The formation energy and mean nearest-neighbour distance of crystals that contain antimony

The table below lists the formation energy and mean nearest-neighbour distance of 11 crystals that contain antimony, all calculated with PBEsol in GPAW.

| crystal | formation energy (eV/atom) | mean nearest-neighbour distance (Å) |
|---|---|---|
| Ba2Ag2BiSb (P-6m2) | −0.721 | 3.073 |
| Na2LiSb (P6_3mc) | −0.444 | 2.916 |
| K2AgBiSb2 (P-4m2) | −0.222 | 3.225 |
| CaHfAl5Sb5 (Cm) | −0.167 | 2.815 |
| In3SbAs2 (Imm2) | −0.151 | 2.661 |
| GaIn3Sb3As (Pmm2) | −0.098 | 2.702 |
| AlGaTlSb3 (Imm2) | −0.018 | 2.697 |
| GaInSb2 (C222) | 0.007 | 2.871 |
| CdSnSb2 (R3m) | 0.041 | 2.773 |
| InCo2Sb (P2_1) | 0.063 | 2.523 |
| CuAgPdSb (P3m1) | 0.101 | 2.674 |

No crystal here goes above the mean nearest-neighbour distance of K2AgBiSb2, which is 3.225 Å, or below that of InCo2Sb, which is 2.523 Å. As a rule of thumb, the formation energy tends to be lower where the mean nearest-neighbour distance is larger. There are exceptions. Not all crystals follow this pattern. The mean nearest-neighbour distance is larger for CdSnSb2 (2.773 Å) than for In3SbAs2 (2.661 Å), whereas the formation energy of CdSnSb2 (0.041 eV/atom) is higher than that of In3SbAs2 (−0.151 eV/atom). Calculations of this kind do not tell us whether all of these crystals can actually be made. Some of them exist only on paper.